### Formation energy and minimum optical phonon frequency across crystals that contain copper

Below you'll find formation energy and minimum optical phonon frequency for 7 crystals that contain copper. These are calculated values. I used the unnamed code with PBEsol. The mean atomic mass isn't a calculated result. It follows from the formula.

```json
[
  {"crystal": "Al2CuRh (P3m1)", "mean atomic mass (u)": 55.10, "formation energy (eV/atom)": -0.20, "min. optical phonon at Γ (cm⁻¹)": 92.10},
  {"crystal": "Hf2AlCu (Heusler)", "mean atomic mass (u)": 111.88, "formation energy (eV/atom)": -0.19, "min. optical phonon at Γ (cm⁻¹)": 90.52},
  {"crystal": "AlGaCu2S4 (I-42m)", "mean atomic mass (u)": 44.00, "formation energy (eV/atom)": -0.72, "min. optical phonon at Γ (cm⁻¹)": 88.93},
  {"crystal": "Cu3PS4 (Pmn2_1)", "mean atomic mass (u)": 43.73, "formation energy (eV/atom)": -0.34, "min. optical phonon at Γ (cm⁻¹)": 65.74},
  {"crystal": "CoCuSn4 (P4/mmm)", "mean atomic mass (u)": 99.55, "formation energy (eV/atom)": -0.07, "min. optical phonon at Γ (cm⁻¹)": 64.55},
  {"crystal": "Cu2Au (cubic Laves)", "mean atomic mass (u)": 108.02, "formation energy (eV/atom)": 0.02, "min. optical phonon at Γ (cm⁻¹)": 55.77},
  {"crystal": "Ga2Cu3Ag (P3m1)", "mean atomic mass (u)": 72.99, "formation energy (eV/atom)": 0.02, "min. optical phonon at Γ (cm⁻¹)": 41.07}
]
```

Minimum optical phonon frequency and formation energy tend to go opposite ways. Where the minimum optical phonon frequency is higher, the formation energy is usually lower. The trend breaks for Al2CuRh and AlGaCu2S4. Their minimum optical phonon frequencies are 92.10 cm⁻¹ and 88.93 cm⁻¹, their formation energies -0.20 eV/atom and -0.72 eV/atom. So Al2CuRh has the higher minimum optical phonon frequency but a higher formation energy. The mean formation energy is -0.37 eV/atom for the 3 crystals that contain aluminium. For all others it is -0.09 eV/atom. The minimum optical phonon frequency is almost equal for Hf2AlCu (90.52 cm⁻¹) and AlGaCu2S4 (88.93 cm⁻¹). The formation energy is not. It is -0.19 eV/atom for Hf2AlCu and -0.72 eV/atom for AlGaCu2S4.